My calculations with PET-OMat-S+D3(BJ) in UPET gave the basal-plane lattice thermal conductivity at 300 K and volume per atom of the 6 crystals that contain lanthanum shown in the table.

| crystal | structure | basal-plane lattice thermal conductivity at 300 K (W/(m K)) | volume per atom (Å³) |
|---|---|---|---|
| LaSCl | P4/nmm | 3.6 | 23.113 |
| LaYO3 | P-6m2 | 8.2 | 20.541 |
| LaLuO3 | P-6m2 | 7.8 | 19.711 |
| La2SO2 | P-3m1 | 12.1 | 19.407 |
| LaSF | P4/nmm | 5.2 | 18.706 |
| LaScO3 | P-6m2 | 7.6 | 18.561 |

I found the highest basal-plane lattice thermal conductivity at 300 K for La2SO2, at 12.1 W/(m K), while the lowest belongs to LaSCl, at 3.6 W/(m K). I also checked whether the basal-plane lattice thermal conductivity at 300 K depends on the volume per atom, but the values in the table show no clear link.